Computed maximum atomic spin moment, formation energy and mean nearest-neighbour distance of some crystals that contain copper

The table below lists the maximum atomic spin moment, formation energy and mean nearest-neighbour distance of 13 crystals that contain copper, as calculated with PBEsol in VASP 6.6.1.

| crystal | max. spin moment of an atom (μB) | formation energy (eV/atom) | mean nearest-neighbour distance (Å) |
|---|---|---|---|
| CoCu9Pt2 (P4/mmm) | 1.43 | -0.0218 | 2.54 |
| Ti3CrCu2S8 (R-3m) | 2.59 | -1.0901 | 2.27 |
| Co2NiCuPt2 (Pmn2_1) | 1.83 | -0.0465 | 2.54 |
| Co3NiCu3Ag (P-6m2) | 1.61 | 0.2235 | 2.48 |
| Cu2SnO4 (Pbam) | 0.56 | -0.9619 | 2.02 |
| AlCoCu (Fmmm) | 1.21 | 0.0527 | 2.32 |
| MgCdCuO3 (Cm) | 0.45 | -1.3402 | 1.99 |
| CoCuPt (Imm2) | 1.77 | -0.0203 | 2.56 |
| CoCu (NiAs type) | 1.52 | 0.1522 | 2.46 |
| CrCuSO (Pm) | 2.71 | -0.8340 | 2.03 |
| InCuF4 (R-3m) | 0.15 | -1.8577 | 2.19 |
| CdCu2O3 (P3m1) | 0.18 | -0.5977 | 1.99 |
| TiVCu3Pb3 (P4mm) | 1.95 | 0.3047 | 2.71 |

No crystal in the table exceeds TiVCu3Pb3 in formation energy, which reaches 0.3047 eV/atom there, and none falls below InCuF4, at -1.8577 eV/atom. By and large, mean nearest-neighbour distance and formation energy rise together in this table, with a larger mean nearest-neighbour distance usually meaning a higher formation energy.

An exception is InCuF4: its mean nearest-neighbour distance is larger than that of CdCu2O3 (2.19 Å against 1.99 Å), yet its formation energy is lower (-1.8577 eV/atom against -0.5977 eV/atom). Co2NiCuPt2 and AlCoCu also run against the tendency. Although the mean nearest-neighbour distance of Co2NiCuPt2 is larger (2.54 Å, compared with 2.32 Å for AlCoCu), its formation energy is lower, at -0.0465 eV/atom as opposed to 0.0527 eV/atom. Averaged over the 6 crystals that contain cobalt, the formation energy is 0.0566 eV/atom. Over the remaining crystals it is -0.9110 eV/atom.